The following table holds the work function and density of states near the Fermi level of 8 films that contain molybdenum. Each value was obtained from a PBE calculation in VASP 6.6.1. The structures used here come from an earlier relaxation with LDA.

| crystal | crystal structure | film | work function (eV) | DOS within 0.2 eV of the Fermi level (states/eV per atom) |
|---|---|---|---|---|
| TiMo(010) | Cmmm | 11.5 Å | 4.6 | 1.1 |
| Mo2P2O(0001) | R-3m | 6.2 Å | 4.8 | 0.9 |
| MoSiGe(100) | Pmn2_1 | 10.1 Å | 4.6 | 0.2 |
| Al6CuIrMo(100) | I4mm | 8.0 Å | 4.3 | 0.5 |
| NbMoAs2(100) | Imm2 | 10.0 Å | 4.3 | 0.8 |
| MoP(10-10) | NiAs type | 11.0 Å | 4.7 | 0.5 |
| Mo2N(10-11) | R-3m | 7.3 Å | 3.9 | 0.6 |
| NiMo2B2(010) | Immm | 9.0 Å | 5.1 | 0.5 |

The work function is largest for NiMo2B2(010) (5.1 eV). It is smallest for Mo2N(10-11) (3.9 eV). Sorting the crystals by work function leaves their densities of states near the Fermi level without a recognizable pattern.